### Net spin moment per atom and density of states near the Fermi level of crystals of space group I4/mmm

The 7 crystals of space group I4/mmm in the following table were each treated with vdW-DF2 in SIESTA 5.4.2, and the table shows the calculated net spin moment per atom and density of states near the Fermi level. The geometries come from an earlier relaxation with PBE.

| crystal | net moment per atom (μB) | DOS within 0.2 eV of the Fermi level (states/eV per atom) |
|---|---|---|
| La2NiO4 | 0.151 | 0.29 |
| La2CoO4 | 0.233 | 0.37 |
| La2CrO4 | 0.349 | 0.39 |
| CaMn2Ge2 | 0.886 | 0.53 |
| CaMn2Pb2 | 1.463 | 0.82 |
| CaMn2Ga2 | 1.090 | 0.83 |
| Fe4Pd | 2.223 | 0.91 |

The density of states near the Fermi level and the net spin moment per atom broadly move together. A crystal with a higher density of states near the Fermi level will usually have a larger net spin moment per atom, though not always. The trend does not hold everywhere. Compare CaMn2Ga2 and CaMn2Pb2, with a density of states near the Fermi level of 0.83 states/eV per atom and 0.82 states/eV per atom respectively. Although CaMn2Ga2 has the higher density of states near the Fermi level, its net spin moment per atom of 1.090 μB is smaller than the 1.463 μB found for CaMn2Pb2.